For 7 crystals that contain yttrium, effective electron mass and volume per atom were calculated with TPSS using VASP 6.6.1. The results are listed below.

<table>
<tr><th>crystal</th><th>structure</th><th>electron mass (mₑ)</th><th>volume per atom (Å³)</th></tr>
<tr><td>YGaN2</td><td>P-4m2</td><td>0.2</td><td>14.8</td></tr>
<tr><td>KYMgN2</td><td>P-4m2</td><td>0.3</td><td>22.0</td></tr>
<tr><td>Y2GaN3</td><td>Cm</td><td>0.2</td><td>15.4</td></tr>
<tr><td>YNbO4</td><td>P2_1</td><td>1.5</td><td>12.2</td></tr>
<tr><td>YBO3</td><td>cubic perovskite</td><td>0.5</td><td>8.3</td></tr>
<tr><td>YAlO3</td><td>I4/mcm</td><td>0.6</td><td>10.1</td></tr>
<tr><td>LuYSi2O7</td><td>C2</td><td>0.5</td><td>12.8</td></tr>
</table>

Of the crystals, 4 contain oxygen. Their effective electron mass averages 0.8 mₑ, against 0.2 mₑ for the remainder. Effective electron mass generally runs against volume per atom: crystals whose volume per atom is larger mostly have a smaller effective electron mass. Compare YNbO4 and YBO3: YNbO4 has the larger volume per atom (12.2 Å³, 8.3 Å³), yet its effective electron mass of 1.5 mₑ is larger than that of YBO3, 0.5 mₑ.